# Survey of mean nearest-neighbour distance, minimum optical phonon frequency, maximum zone-centre phonon frequency without LO shift and minimum direct gap across crystals that contain lithium

Calculations with r2SCAN in the unnamed code give the mean nearest-neighbour distance, minimum optical phonon frequency, maximum zone-centre phonon frequency without LO shift and minimum direct gap of 17 crystals that contain lithium. The table collects the results.

| crystal | structure | mean nearest-neighbour distance (Å) | min. optical phonon at Γ (cm⁻¹) | max. phonon at Γ, no LO shift (cm⁻¹) | minimum direct gap (eV) |
|---|---|---|---|---|---|
| Li2BrCl | P3m1 | 2.41 | 60.4 | 371.1 | 5.81 |
| LiAlO2 | P4_12_12 | 1.80 | 125.6 | 846.6 | 5.50 |
| LiScO2 | P4_12_12 | 1.96 | 74.5 | 703.6 | 4.87 |
| Na4LiH5 | I4/mmm | 2.24 | -224.3 | 1128.1 | 4.49 |
| Li2ScAlO4 | P-3m1 | 1.83 | -190.8 | 954.4 | 4.14 |
| Li2ScInO4 | I-4m2 | 2.13 | 133.7 | 589.5 | 4.10 |
| LiMg2GaS4 | I-42m | 2.35 | 125.9 | 356.3 | 3.86 |
| KLiTa2O6 | R32 | 2.08 | -164.1 | 943.0 | 3.05 |
| Li2TaNbO6 | P4/mmm | 2.12 | -238.1 | 920.2 | 2.54 |
| LiInSeS | I2_12_12_1 | 2.48 | 76.7 | 355.7 | 2.40 |
| Li2CuPS4 | I-4 | 2.19 | 90.0 | 510.6 | 2.39 |
| LiAlCd2Se4 | I-42m | 2.48 | 55.6 | 354.4 | 2.21 |
| LiNbO2 | P6_3/mmc | 2.12 | 71.3 | 715.2 | 1.84 |
| Li2ZnGeTe2Se2 | P1 | 2.49 | 54.7 | 357.2 | 1.84 |
| BaLiAgGeSe4 | I-4 | 2.56 | 37.3 | 312.6 | 1.17 |
| CaLiBi | P4/nmm | 3.02 | 59.5 | 355.3 | 1.14 |
| LiTaS2 | P6_3/mmc | 2.31 | -174.3 | 636.1 | 0.93 |

At the top of the range lies Na4LiH5, with a maximum zone-centre phonon frequency without LO shift of 1128.1 cm⁻¹. At the bottom lies BaLiAgGeSe4, with 312.6 cm⁻¹. The mean nearest-neighbour distance and the maximum zone-centre phonon frequency without LO shift tend to move in opposite directions. Where the mean nearest-neighbour distance is larger, the maximum zone-centre phonon frequency without LO shift is mostly lower. Na4LiH5 is an exception. Its mean nearest-neighbour distance is larger than that of LiScO2 (2.24 Å against 1.96 Å). Yet its maximum zone-centre phonon frequency without LO shift, 1128.1 cm⁻¹, is higher than that of LiScO2, 703.6 cm⁻¹. The mean maximum zone-centre phonon frequency without LO shift is 345.0 cm⁻¹ among the 4 crystals that contain selenium. It is 694.6 cm⁻¹ among all other entries. A similar mean nearest-neighbour distance does not imply a similar maximum zone-centre phonon frequency without LO shift. For Li2ScInO4 the values are 2.13 Å and 589.5 cm⁻¹. For Li2TaNbO6 they are 2.12 Å and 920.2 cm⁻¹.

In the table, a negative phonon frequency stands for an imaginary frequency. An imaginary frequency means that the structure is not stable in this form.